For 14 crystals that contain barium, the transverse speed of sound, density and longitudinal speed of sound were calculated with SevenNet-0+D3(BJ) using SevenNet, and the table gives the results.

| crystal | transverse speed of sound (km/s) | density (g/cm³) | longitudinal speed of sound (km/s) |
|---|---|---|---|
| BaSrCa2F8 (P2/m) | 2.61 | 4.0 | 5.19 |
| BaSrF4 (Fd-3m) | 2.30 | 4.5 | 4.53 |
| BaSrF4 (Imma) | 2.35 | 4.5 | 4.54 |
| BaSi2O5 (C2/m) | 3.81 | 5.0 | 6.82 |
| BaLiF3 (cubic perovskite) | 2.74 | 5.1 | 4.81 |
| BaMgAg2P2O8 (P-3m1) | 2.51 | 5.3 | 5.15 |
| Ba2Sr4SnPbO2 (P-4m2) | 1.92 | 5.6 | 3.58 |
| Ba2Hf2S5O (I4/mmm) | 2.63 | 5.9 | 4.82 |
| Ba3Zr2HfO9 (P4/mmm) | 3.73 | 6.8 | 6.51 |
| BaSnO3 (cubic perovskite) | 3.47 | 7.0 | 5.99 |
| BaHfSO2 (P4/mmm) | 3.25 | 7.0 | 5.93 |
| Ba2TiPbO6 (P4/mmm) | 3.33 | 7.2 | 5.72 |
| Ba2TiPbO6 (Fm-3m) | 3.20 | 7.2 | 5.49 |
| BaSrHf2O6 (Cmmm) | 3.54 | 7.9 | 6.16 |

- The highest transverse speed of sound in the table belongs to BaSi2O5, at 3.81 km/s, and the lowest to Ba2Sr4SnPbO2, at 1.92 km/s.
- Where the transverse speed of sound is higher, the longitudinal speed of sound is usually higher too.
- The tendency fails for BaLiF3 and BaSrCa2F8. Although BaLiF3 has the higher transverse speed of sound, 2.74 km/s against 2.61 km/s, its longitudinal speed of sound of 4.81 km/s is lower than the 5.19 km/s of BaSrCa2F8.
- The 5 crystals that contain strontium have a mean transverse speed of sound of 2.54 km/s, the others one of 3.19 km/s.